## Band gaps of selected crystals of three elements

Below are 13 crystals of three elements with their band gaps. The values come from mTASK calculations in VASP 6.6.1. The geometries used here come from relaxations with r2SCAN. The mean atomic mass is fixed by the formula and is not an output of the calculations.

```
crystal    structure  mean atomic mass (u)  band gap (eV)
CsPbI3          Cmcm                 144.2           3.71
Si5SnAs8          Pm                  61.3           0.00
MgMoN2      P6_3/mmc                  37.1           0.97
MgMoN2         P-6m2                  37.1           0.00
KTaO2       P6_3/mmc                  63.0           2.15
Mo3AsP2          R32                  70.8           0.00
MoPbO4        I4_1/a                  61.2           3.63
Al3Ga2Sb5      I-4m2                  82.9           1.52
InCuSe2        I-42d                  84.1           0.49
Al3InP4         Pmm2                  40.0           2.66
VGa3O7           R3m                  33.8           4.27
MgSnO3           R-3                  38.2           4.79
MgZnS2           R3m                  38.5           4.50
```

The band gap and the mean atomic mass appear unrelated for these crystals.